Table of minimum direct gaps: crystals that contain oxygen

For 10 crystals that contain oxygen, the minimum direct gaps were calculated with AM05 using VASP 6.6.1, and the table gives the results. Before these calculations, all structures had been relaxed with LDA. Unlike the other columns, the mean atomic mass follows directly from the formula.

\begin{tabular}{lrr}
\hline
crystal & mean atomic mass (u) & minimum direct gap (eV) \\
\hline
ZrSiO4 (P-4m2) & 30.6 & 2.41 \\
V2ZnCdO7 (C2) & 35.6 & 2.50 \\
ZrGeO4 (P-4m2) & 38.0 & 1.27 \\
BaCO3 (C2/m) & 39.5 & 4.55 \\
BaCO3 (Pnma) & 39.5 & 4.43 \\
LaYSc2O6 (P-3m1) & 41.4 & 3.34 \\
V2CdHgO7 (C2) & 47.9 & 2.30 \\
LaYO3 (P2\_1/m) & 55.2 & 4.19 \\
ZrHfO4 (P-4m2) & 55.6 & 4.36 \\
WSb2O6 (Aea2) & 58.2 & 1.20 \\
\hline
\end{tabular}

In this table, the minimum direct gap and the mean atomic mass show no clear relation. BaCO3 (C2/m) has the largest minimum direct gap, 4.55 eV, while WSb2O6 has the smallest, 1.20 eV. For BaCO3 (Pnma), the minimum direct gap is 4.43 eV and the mean atomic mass 39.5 u. For ZrHfO4, these are 4.36 eV and 55.6 u, close in the first but not in the second.